The following table collects the calculated mean nearest-neighbour distance and shear modulus of 10 crystals that contain bismuth. The calculations were carried out in VASP 6.6.1 at the PBE level.

```json
[
  {"crystal": "CsLi6BiO6", "structure": "R-3m", "mean nearest-neighbour distance (Å)": 2.0931, "shear modulus (GPa)": 51},
  {"crystal": "TiBiO3", "structure": "cubic perovskite", "mean nearest-neighbour distance (Å)": 2.1476, "shear modulus (GPa)": 44},
  {"crystal": "InBiN2", "structure": "R-3m", "mean nearest-neighbour distance (Å)": 2.4338, "shear modulus (GPa)": 66},
  {"crystal": "AlWBi", "structure": "I4mm", "mean nearest-neighbour distance (Å)": 2.8041, "shear modulus (GPa)": 84},
  {"crystal": "PtBi", "structure": "NiAs type", "mean nearest-neighbour distance (Å)": 2.8486, "shear modulus (GPa)": 30},
  {"crystal": "PtBi2", "structure": "I4/mmm", "mean nearest-neighbour distance (Å)": 2.9970, "shear modulus (GPa)": 14},
  {"crystal": "ScBi", "structure": "rock salt", "mean nearest-neighbour distance (Å)": 3.0165, "shear modulus (GPa)": 31},
  {"crystal": "LiBiTe2", "structure": "R-3m", "mean nearest-neighbour distance (Å)": 3.0794, "shear modulus (GPa)": 18},
  {"crystal": "BaMg2Bi2", "structure": "P-3m1", "mean nearest-neighbour distance (Å)": 3.1053, "shear modulus (GPa)": 21},
  {"crystal": "K4AgAuBi2", "structure": "C2/m", "mean nearest-neighbour distance (Å)": 3.2223, "shear modulus (GPa)": 7}
]
```

The mean nearest-neighbour distance ranges from 2.0931 Å for CsLi6BiO6 to 3.2223 Å for K4AgAuBi2. Crystals with a higher shear modulus tend to have a smaller mean nearest-neighbour distance.

A counterexample is provided by AlWBi and CsLi6BiO6. The shear modulus is 84 GPa for AlWBi and 51 GPa for CsLi6BiO6, so that of AlWBi is higher. The mean nearest-neighbour distance is 2.8041 Å for AlWBi and 2.0931 Å for CsLi6BiO6, so that of AlWBi is larger. Another case of this kind concerns BaMg2Bi2 and PtBi2. Although the shear modulus of BaMg2Bi2 (21 GPa) is higher than that of PtBi2 (14 GPa), the mean nearest-neighbour distance of BaMg2Bi2, 3.1053 Å, is larger than the 2.9970 Å found for PtBi2.